A table of crystals that contain palladium with density of states near the Fermi level and Fermi velocity

This table lists 12 crystals that contain palladium. For each one it gives the density of states near the Fermi level and Fermi velocity. All values were calculated with PBE in GPAW 26.7.0. The structures weren't relaxed with the same method. That was done beforehand with PBEsol.

| crystal | structure | DOS within 0.2 eV of the Fermi level (states/eV per atom) | mean Fermi velocity (×10⁵ m/s) |
|---|---|---|---|
| PdTe2 | CdI2 type | 0.48 | 6.652 |
| AuPd3 | Cu3Au type | 1.20 | 2.982 |
| NbPd3 | I4/mmm | 0.47 | 4.587 |
| PdPt2 | Immm | 1.83 | 3.257 |
| PdSnSb2 | R3m | 0.40 | 7.091 |
| TiInAgPd | F-43m | 0.60 | 3.124 |
| PdPt3 | Fm-3m | 0.96 | 4.706 |
| Ni3Pd | Fm-3m | 1.51 | 2.525 |
| Ni3Pd | Cmmm | 1.57 | 2.483 |
| CuPdSn2 | P-3m1 | 0.33 | 10.270 |
| AlGaNiPd | P4mm | 0.36 | 8.041 |
| MgPd | CsCl type | 0.43 | 8.257 |

The Fermi velocity and the density of states near the Fermi level mostly pull in opposite directions. The crystals with the higher Fermi velocity tend to have the lower density of states near the Fermi level. But look at PdPt2 and AuPd3. PdPt2 has the higher Fermi velocity, 3.257 ×10⁵ m/s against 2.982 ×10⁵ m/s. Yet its density of states near the Fermi level is higher: 1.83 states/eV per atom against 1.20 states/eV per atom. The Fermi velocity runs from 2.483 ×10⁵ m/s for Ni3Pd (Cmmm) up to 10.270 ×10⁵ m/s for CuPdSn2.